**A table of distance to the site's neighbours, substitution energy and change in volume per atom for yttrium-doped crystals**

The distance to the site's neighbours, substitution energy and change in volume per atom shown for these 9 yttrium-doped crystals are calculated values, obtained with MACE-MPA-0+D3(BJ) in MACE.

| crystal | crystal structure | defect | mean distance to neighbours (Å) | substitution energy (eV) | change in volume (%) |
|---|---|---|---|---|---|
| InSe | P-6m2 | Y-doped, cell of 32 atoms | 2.810 | -1.216 | 0.7 |
| SrH4O3 | Pmc2_1 | Y-doped, cell of 32 atoms | 2.768 | -0.892 | -6.2 |
| CsCaH3 | R-3m | Y-doped, −1% biaxial strain in the (111) plane, cell of 35 atoms | 2.173 | 0.126 | -0.5 |
| Mg2C3 | Pnnm | Y-doped, cell of 40 atoms | 2.405 | -1.299 | 0.9 |
| MoSe2 | P6_3/mmc | Y-doped, cell of 24 atoms | 2.702 | -0.174 | 3.1 |
| ZrHfO4 | Pban | Y-doped, cell of 24 atoms | 2.285 | 1.983 | 2.2 |
| Sr3Ti2O7 | I4/mmm | Y-doped, cell of 24 atoms | 2.727 | -0.511 | -0.7 |
| HfSnO4 | Cmmm | Y-doped, −0.8% biaxial strain in the (010) plane, cell of 24 atoms | 2.202 | 2.694 | 2.2 |
| GdB3O6 | C2/c | Y-doped, cell of 40 atoms | 2.511 | -0.103 | -0.4 |

Y-doped Mg2C3 has the lowest substitution energy in the set, -1.299 eV, while that of Y-doped HfSnO4 is the highest, at 2.694 eV. In most rows, distance to the site's neighbours and substitution energy pull in opposite directions: a larger distance to the site's neighbours usually comes with a lower substitution energy. Y-doped Sr3Ti2O7 and Y-doped Mg2C3 do not fit the pattern. The distance to the site's neighbours of Y-doped Sr3Ti2O7, 2.727 Å, is larger than that of Y-doped Mg2C3, 2.405 Å, but its substitution energy is higher: -0.511 eV versus -1.299 eV. Those that contain oxygen, 5 in all, reach a mean substitution energy of 0.634 eV, while the remaining crystals average -0.641 eV.

The defects are neutral, and their energies refer to atoms exchanged with the pure elements.